Let's start with the table. It has 6 point defects in crystals that contain silver, and the maximum atomic spin moment and gap between filled and empty levels for each come from calculations with B3LYP in VASP 6.6.1. The structures weren't relaxed again. They had been relaxed with r2SCAN before.

```
crystal,crystal structure,defect,max. spin moment of an atom (μB),gap between filled and empty levels (eV)
AgReO4,I4_1/a,"W-doped, cell of 24 atoms",0.16,0.00
Nb4Ag2O11,R3c,"Cl-doped, cell of 34 atoms",0.21,0.39
BaAg2SnSe4,I222,"Ag-on-Sn antisite, cell of 32 atoms",0.15,0.91
Cs2AlAgCl6,Fm-3m,"Sn-doped, cell of 40 atoms",0.22,0.94
Ga2CuAgSe4,I-4,"Pd-doped, cell of 32 atoms",0.58,1.28
Ag2O3,Fdd2,"Pd-doped, cell of 30 atoms",0.63,1.77
```

A crystal with a larger gap between filled and empty levels here usually also has a larger maximum atomic spin moment, though it isn't a strict rule. Not every crystal fits, though. The Ag-on-Sn antisite in BaAg2SnSe4 has a gap between filled and empty levels of 0.91 eV against 0.00 eV for W-doped AgReO4, but its maximum atomic spin moment, at 0.15 μB, is smaller than the 0.16 μB of W-doped AgReO4. For gap between filled and empty levels, the two ends are Pd-doped Ag2O3 at 1.77 eV and W-doped AgReO4 at 0.00 eV.